Crystals that contain titanium: Poisson's ratio, longitudinal speed of sound, formation energy and Young's modulus

The table below lists the calculated Poisson's ratio, longitudinal speed of sound, formation energy and Young's modulus of 12 crystals that contain titanium, obtained with PET-OMAD-S in UPET.

| crystal | Poisson's ratio | longitudinal speed of sound (km/s) | formation energy (eV/atom) | Young's modulus (GPa) |
|---|---|---|---|---|
| HfTiRuN3 (P3m1) | 0.2529 | 6.76 | -1.1585 | 385 |
| Ti4NbW2MoSi8 (Amm2) | 0.3185 | 6.18 | -0.4344 | 186 |
| TiAl (P4/mmm) | 0.2588 | 6.94 | -0.4067 | 156 |
| Ti2NbN3 (I4/mmm) | 0.2632 | 8.31 | -1.6936 | 368 |
| K2TiAs2 (Ibam) | 0.3192 | 3.45 | -0.6222 | 25 |
| ZrHfTi2MoN5 (Cm) | 0.3044 | 7.01 | -1.6145 | 306 |
| ZrTi2WN2 (Amm2) | 0.2619 | 6.73 | -1.1835 | 317 |
| ZrTi3Si2Ge2 (Pm) | 0.2464 | 6.53 | -0.8041 | 205 |
| Ti3Mo4 (C2/m) | 0.3678 | 5.44 | -0.1441 | 137 |
| Ti2TaAl5 (P4/mmm) | 0.2297 | 6.23 | -0.3411 | 182 |
| Ti4V3N7 (C2/m) | 0.2751 | 8.91 | -1.6309 | 369 |
| Ti2VCN2 (P3m1) | 0.2490 | 9.40 | -1.4490 | 416 |

At the top of the range stands Ti3Mo4, with a formation energy of -0.1441 eV/atom. At the bottom stands Ti2NbN3, with -1.6936 eV/atom. If the rows are compared pairwise, the one with the higher formation energy usually has the lower Young's modulus. Compare HfTiRuN3 with ZrHfTi2MoN5. With -1.1585 eV/atom against -1.6145 eV/atom, HfTiRuN3 has the higher formation energy, and still its Young's modulus is higher: 385 GPa against 306 GPa. Turning to Ti2TaAl5 and K2TiAs2, we meet another exception. The formation energy is higher for Ti2TaAl5 (-0.3411 eV/atom) than for K2TiAs2 (-0.6222 eV/atom), yet the Young's modulus of Ti2TaAl5 is higher, at 182 GPa compared with 25 GPa for K2TiAs2. The 6 crystals that contain nitrogen have a mean formation energy of -1.4550 eV/atom. The others average -0.4588 eV/atom.